We calculate the Young's modulus, longitudinal speed of sound and mean nearest-neighbour distance of 11 crystals that contain carbon. We use PET-OMAD-S and run the calculations in UPET. The table below shows the results. The formula fixes the mean atomic mass. The calculations do not produce it. Keep in mind that calculations of this kind cannot tell us whether every crystal here can be made. Some are only known on paper.

| crystal | structure | Young's modulus (GPa) | longitudinal speed of sound (km/s) | mean nearest-neighbour distance (Å) | mean atomic mass (u) |
|---|---|---|---|---|---|
| Si7GeC8 | P3m1 | 404 | 11.0 | 1.8926 | 23 |
| ZrV3C4 | Pm-3m | 421 | 9.0 | 2.1387 | 37 |
| NbVC2 | C2/m | 397 | 8.4 | 2.1057 | 42 |
| Nb3CN2 | C2/m | 343 | 7.5 | 2.1714 | 53 |
| TiTaNbCN2 | Pm | 346 | 6.9 | 2.0877 | 60 |
| ZrHf2C3 | I4/mmm | 369 | 6.3 | 2.3027 | 81 |
| TaNbC2 | P-4m2 | 175 | 5.8 | 2.0760 | 74 |
| ZrSi5Ge5C | Cm | 85 | 5.5 | 2.2439 | 51 |
| Ge7C | C2/m | 118 | 5.1 | 2.1757 | 65 |
| Ge4SnC | I-4m2 | 83 | 4.6 | 2.3072 | 70 |
| KTeCN | Pbcm | 17 | 2.6 | 1.8233 | 48 |

The table shows a trend. The longitudinal speed of sound is usually higher in crystals whose Young's modulus is higher. An exception is ZrHf2C3 against Nb3CN2: ZrHf2C3 has the higher Young's modulus of the two (369 GPa against 343 GPa), yet its longitudinal speed of sound of 6.3 km/s is lower than that of Nb3CN2 (7.5 km/s). The longitudinal speed of sound ranges from 2.6 km/s for KTeCN to 11.0 km/s for Si7GeC8.